## A table of bulk modulus, mean nearest-neighbour distance and c-axis Drude plasma energy for crystals that contain copper

We report the bulk modulus, mean nearest-neighbour distance and c-axis Drude plasma energy of 12 crystals that contain copper, calculated at the r2SCAN level with the unnamed plane-wave code.

```
crystal,structure,bulk modulus (GPa),mean nearest-neighbour distance (Å),c-axis Drude plasma energy (eV)
InCuAg2,I-4m2,102.2,2.862,8.9
MgCu2,P6/mmm,92.7,2.535,8.6
AlCu2Pt,I-4m2,183.5,2.628,8.5
AlCuPt,P3m1,166.9,2.549,7.8
NiCuSn,P3m1,103.5,2.523,6.4
Nb2CuRu,I4/mmm,210.7,2.760,5.4
CuO,P4_2/mmc,166.1,1.933,4.7
Cu2PtRh,P4mm,210.8,2.556,4.5
CuIr,WC type,257.9,2.639,4.3
AlCuRu2,I-4m2,225.4,2.633,3.8
AlCuIr2,P3m1,236.7,2.585,3.7
Cu2RuMo,P4/mmm,226.7,2.560,2.6
```

Among these crystals, InCuAg2 has the highest c-axis Drude plasma energy (8.9 eV) and Cu2RuMo the lowest (2.6 eV). The bulk modulus and the c-axis Drude plasma energy broadly move in opposite directions: where the bulk modulus is higher, the c-axis Drude plasma energy is mostly lower. AlCu2Pt and NiCuSn go against this trend: AlCu2Pt has the higher bulk modulus of the two (183.5 GPa against 103.5 GPa), yet its c-axis Drude plasma energy is higher (8.5 eV against 6.4 eV). We see the same departure for CuIr compared with Cu2RuMo. The bulk modulus is higher for CuIr (257.9 GPa against 226.7 GPa), yet the c-axis Drude plasma energy is higher for CuIr (4.3 eV against 2.6 eV). AlCuPt and CuO have nearly the same bulk modulus (166.9 GPa and 166.1 GPa) but clearly different c-axis Drude plasma energies (7.8 eV and 4.7 eV). The mean c-axis Drude plasma energy comes to 3.9 eV across the 3 crystals that contain ruthenium, and to 6.4 eV across the others.